Calculated density and lattice parameter a of crystals of space group F-43m that contain oxygen

This table collects density and lattice parameter a for 12 crystals of space group F-43m that contain oxygen, all obtained from PBE calculations in the unnamed code.

\begin{tabular}{lrr}
\hline
crystal & density (g/cm³) & a (Å) \\
\hline
CaSO4 & 1.5 & 8.53 \\
ZnSO4 & 2.2 & 7.87 \\
BaCaNbFeO6 & 5.4 & 8.05 \\
CaLaAgTeO6 & 5.9 & 8.32 \\
KNaTaAsO6 & 6.0 & 7.71 \\
BaNaZrBiO6 & 6.2 & 8.40 \\
SrLaAgTeO6 & 6.3 & 8.37 \\
SrLaCuTeO6 & 6.4 & 8.10 \\
BaLiPrTeO6 & 6.5 & 8.04 \\
BaLaAgTeO6 & 6.7 & 8.44 \\
BaSrHfSnO6 & 7.1 & 8.32 \\
BaNaHfBiO6 & 7.3 & 8.38 \\
\hline
\end{tabular}

In this table, the density and the lattice parameter a show no clear relation. Series with one element exchanged down a group: CaLaAgTeO6 5.9 g/cm³, SrLaAgTeO6 6.3 g/cm³, BaLaAgTeO6 6.7 g/cm³. The density rises at each step. The density is highest for BaNaHfBiO6, at 7.3 g/cm³, and lowest for CaSO4, at 1.5 g/cm³. The 6 crystals that contain barium have a mean density of 6.5 g/cm³. The others average 4.7 g/cm³.